### Computed surface energy, density of states near the Fermi level, mean nearest-neighbour distance and work function for a set of films with (010) faces

We report the surface energy, density of states near the Fermi level, mean nearest-neighbour distance and work function of 6 films with (010) faces. Every value results from a calculation with r2SCAN in VASP 6.6.1.

```
crystal       crystal structure    film  surface energy (J/m²)  DOS within 0.2 eV of the Fermi level (states/eV per atom)  mean nearest-neighbour distance (Å)  work function (eV)
Ni2SiGe(010)             Pmc2_1  16.9 Å                  2.172                                                       0.41                                 2.28                4.35
TiSiGe(010)                Fdd2   6.5 Å                  1.857                                                       0.94                                 2.60                3.98
ZrTiSi4(010)                P-1  10.0 Å                  1.707                                                       0.48                                 2.47                3.86
Hf4CN3(010)                C2/m   6.4 Å                  3.276                                                       0.45                                 2.14                3.41
Ti2CN(010)                 Cmmm  10.6 Å                  1.610                                                       0.32                                 2.07                3.36
Ti3CN2(010)                Cmmm   6.4 Å                  1.642                                                       0.27                                 2.07                3.28
```

The density of states near the Fermi level ranges from 0.27 states/eV per atom for Ti3CN2(010) to 0.94 states/eV per atom for TiSiGe(010). A larger mean nearest-neighbour distance mostly goes with a higher density of states near the Fermi level in this set.

Compared with Hf4CN3(010), Ni2SiGe(010) has a larger mean nearest-neighbour distance (2.28 Å against 2.14 Å), yet a lower density of states near the Fermi level (0.41 states/eV per atom against 0.45 states/eV per atom), contrary to the trend. Averaged over the 3 crystals that contain carbon, the density of states near the Fermi level is 0.35 states/eV per atom. The other crystals give a mean of 0.61 states/eV per atom.